### Crystals of three elements: c-axis product of resistivity and mean free path, Fermi velocity and Drude plasma energy

The table below lists the c-axis product of resistivity and mean free path, Fermi velocity and Drude plasma energy of 6 crystals of three elements, calculated with r2SCAN in VASP.

| crystal | structure | c-axis product of resistivity and mean free path (×10⁻¹⁶ Ω m²) | mean Fermi velocity (×10⁵ m/s) | Drude plasma energy (eV) |
|---|---|---|---|---|
| InCuAg2 | P-6m2 | 9.87 | 11.12 | 7.57 |
| WGeC2 | P-4m2 | 11.29 | 5.64 | 5.89 |
| TaAl2Ru | I-4m2 | 7.08 | 4.78 | 4.34 |
| NbAl2Ru | I-4m2 | 7.37 | 4.14 | 4.10 |
| AlMoN2 | P3m1 | 8.94 | 2.36 | 3.59 |
| AlWC2 | P3m1 | 12.84 | 3.20 | 3.38 |

Among these crystals, the highest Fermi velocity belongs to InCuAg2, at 11.12 ×10⁵ m/s, and the lowest to AlMoN2, at 2.36 ×10⁵ m/s. In general, a higher Drude plasma energy goes with a higher Fermi velocity in this table, though not in every case. Compared with AlWC2, AlMoN2 has the higher Drude plasma energy (3.59 eV against 3.38 eV), but its Fermi velocity, 2.36 ×10⁵ m/s, is lower than the 3.20 ×10⁵ m/s of AlWC2.